This covers 11 crystals of three elements. The mean nearest-neighbour distance, density of states near the Fermi level, band gap and density in the table were all obtained from LAK calculations in VASP.

\begin{tabular}{lrrrrr}
\hline
crystal & structure & mean nearest-neighbour distance (Å) & DOS within 0.2 eV of the Fermi level (states/eV per atom) & band gap (eV) & density (g/cm³) \\
\hline
HfWN2 & P-6m2 & 2.210 & 0.1 & 0.0 & 14.534 \\
HfNb2C3 & P-3m1 & 2.281 & 0.3 & 0.0 & 9.239 \\
Zr4BN3 & Pm-3m & 2.349 & 0.3 & 0.0 & 6.691 \\
ZrTiN2 & R-3m & 2.218 & 0.4 & 0.0 & 6.252 \\
TiAl2Ag & P4/mmm & 2.831 & 0.5 & 0.0 & 5.264 \\
TaVSi2 & Pmmm & 2.554 & 0.5 & 0.0 & 8.226 \\
BaMg2Pb & P4/mmm & 3.376 & 0.6 & 0.0 & 4.787 \\
TiNi2Sn & Heusler & 2.667 & 0.6 & 0.0 & 8.068 \\
AlNiCu2 & R-3m & 2.559 & 0.6 & 0.0 & 7.037 \\
Co2NiIr & P3m1 & 2.528 & 0.8 & 0.0 & 12.236 \\
Ti3AlNi4 & Im-3m & 2.602 & 1.1 & 0.0 & 6.203 \\
\hline
\end{tabular}

Going up in mean nearest-neighbour distance, the density mostly goes down: a larger mean nearest-neighbour distance tends to come with a lower density. TaVSi2 doesn't fit that tendency. Its mean nearest-neighbour distance is larger than that of ZrTiN2 (2.554 Å against 2.218 Å), yet its density is higher (8.226 g/cm³ against 6.252 g/cm³). With 2.554 Å and 2.528 Å, TaVSi2 and Co2NiIr are almost level in mean nearest-neighbour distance. Their density is another matter: 8.226 g/cm³ against 12.236 g/cm³. HfWN2 has the highest density in the table (14.534 g/cm³), and BaMg2Pb has the lowest density (4.787 g/cm³).